## Summary of elastic constant C12, elastic constant C33 and Poisson's ratio for crystals of three elements

For 21 crystals of three elements we calculated the elastic constant C12, elastic constant C33 and Poisson's ratio with Stillinger-Weber in LAMMPS. The values are set out in the following table.

| crystal | structure | C12 (GPa) | C33 (GPa) | Poisson's ratio |
|---|---|---|---|---|
| Cd5Te4Se | I-4m2 | 25 | 67 | 0.2922 |
| Cd3Te2Se | I-4m2 | 25 | 70 | 0.2876 |
| Cd7Se2S5 | I-4m2 | 26 | 101 | 0.2329 |
| ZnCd2Te3 | I-4m2 | 27 | 65 | 0.3115 |
| Hg5Te3Se2 | I-4m2 | 31 | 61 | 0.3453 |
| HgCdTe2 | P6_3mc | 32 | 70 | 0.3225 |
| Cd4TeSe3 | P3m1 | 32 | 93 | 0.2701 |
| ZnCd7Te8 | P3m1 | 32 | 74 | 0.3041 |
| Cd5Se4S | R3m | 33 | 105 | 0.2500 |
| ZnCd3Te4 | P3m1 | 34 | 74 | 0.3088 |
| Hg2TeSe | P3m1 | 37 | 73 | 0.3447 |
| HgCdSe2 | P3m1 | 37 | 91 | 0.2975 |
| HgCdSe2 | P6_3mc | 37 | 91 | 0.2975 |
| HgZnTe2 | R3m | 38 | 69 | 0.3409 |
| Zn2HgTe3 | P6_3mc | 39 | 73 | 0.3356 |
| Hg6Se5S | R3 | 42 | 86 | 0.3382 |
| Zn5Te3Se2 | I-4m2 | 45 | 95 | 0.3182 |
| Hg6TeS5 | P3m1 | 51 | 98 | 0.3516 |
| Zn6TeSe5 | P3m1 | 61 | 102 | 0.3144 |
| Zn2HgS3 | P3m1 | 65 | 126 | 0.3568 |
| Zn6TeS5 | P3m1 | 92 | 130 | 0.3540 |

- Zn2HgS3 shows the highest Poisson's ratio in the table, at 0.3568, whilst Cd7Se2S5 shows the lowest, at 0.2329.
- A higher elastic constant C12 tends to go with a higher Poisson's ratio, although not in every case.
- HgCdSe2 (P3m1) and Hg5Te3Se2 are an exception: the elastic constant C12 of HgCdSe2 (P3m1) is higher (37 GPa against 31 GPa), but its Poisson's ratio of 0.2975 is lower than that of Hg5Te3Se2 (0.3453).